### Table of density of states near the Fermi level and maximum atomic spin moment: point defects in crystals that contain nickel

For 9 point defects in crystals that contain nickel I calculated the density of states near the Fermi level and maximum atomic spin moment with PBE, using FLEUR. The results are in the table. The structures were relaxed beforehand with PBEsol, not with the method used here.

\begin{tabular}{lrrrr}
\hline
crystal & crystal structure & defect & DOS within 0.4 eV of the Fermi level (states/eV per atom) & max. spin moment of an atom (μB) \\
\hline
MnNi3 & Cu3Au type & 16.7\% Al & 0.63 & 3.216 \\
Fe2Co3Ni3 & P-4m2 & 16.7\% Pd & 0.84 & 2.814 \\
FeCo2Ni & P4/mmm & 25\% Au & 0.90 & 2.664 \\
Ni & fcc & Zn-doped, cell of 27 atoms & 1.43 & 0.682 \\
NiMoSi & half-Heusler & 25\% Ga & 1.03 & 0.817 \\
CoNiPd & P3m1 & 25\% Ag & 1.16 & 1.887 \\
FeNi & P4/mmm & 25\% Cu & 0.79 & 2.579 \\
NiPd & R-3m & 12.5\% In & 1.32 & 0.745 \\
FeNi2Pt & Cmmm & 25\% Pd & 0.99 & 3.009 \\
\hline
\end{tabular}

Of all entries, Zn-doped Ni comes out with the highest density of states near the Fermi level (1.43 states/eV per atom). The lowest density of states near the Fermi level is that of MnNi3 with 16.7% Al, at 0.63 states/eV per atom. As a rule in this table, a larger maximum atomic spin moment goes together with a lower density of states near the Fermi level. One pair that does not fit is FeNi2Pt with 25% Pd (maximum atomic spin moment 3.009 μB, density of states near the Fermi level 0.99 states/eV per atom) and FeNi with 25% Cu (maximum atomic spin moment 2.579 μB, density of states near the Fermi level 0.79 states/eV per atom). The maximum atomic spin moment of FeNi2Pt with 25% Pd is larger, and still its density of states near the Fermi level is higher. The 4 crystals that contain iron have a mean density of states near the Fermi level of 0.88 states/eV per atom, the others one of 1.11 states/eV per atom.